### Crystals that contain barium: static permittivity and Poisson's ratio

We ran LDA calculations in VASP on 12 crystals that contain barium, and what you see in the table are the resulting static permittivity and Poisson's ratio. So a word of caution: whether every crystal here can be made is not something these calculations show, and a few are known only on paper.

\begin{tabular}{lrr}
\hline
crystal & static relative permittivity & Poisson's ratio \\
\hline
BaS (rock salt) & 14 & 0.27 \\
Ba2ScGaO4F2 (I4/mmm) & 23 & 0.27 \\
BaTe (rock salt) & 13 & 0.27 \\
BaSe (rock salt) & 13 & 0.27 \\
BaCaCl2F2 (P4mm) & 11 & 0.32 \\
Ba4I5Cl3 (Pm) & 9 & 0.32 \\
BaSrZrTiO6 (Pmm2) & 67 & 0.27 \\
Ba2ZrTiO6 (Fm-3m) & 76 & 0.25 \\
Ba4Zr3HfO12 (Im-3m) & 50 & 0.25 \\
Ba2ZrPbO6 (Fm-3m) & 45 & 0.27 \\
BaSnO3 (cubic perovskite) & 19 & 0.24 \\
BaSrZrTiO6 (F-43m) & 141 & 0.26 \\
\hline
\end{tabular}

For static permittivity, the two ends are BaSrZrTiO6 (F-43m) at 141 and Ba4I5Cl3 at 9. There's a tendency here in the other direction. Where the static permittivity is higher, the Poisson's ratio is usually lower. If you compare BaSrZrTiO6 (Pmm2) with BaSnO3, it goes against the trend. BaSrZrTiO6 (Pmm2) has the higher static permittivity (67 against 19), and still its Poisson's ratio (0.27) is higher than that of BaSnO3 (0.24). The 3 crystals that contain titanium have a mean static permittivity of 95, and the rest have one of 22.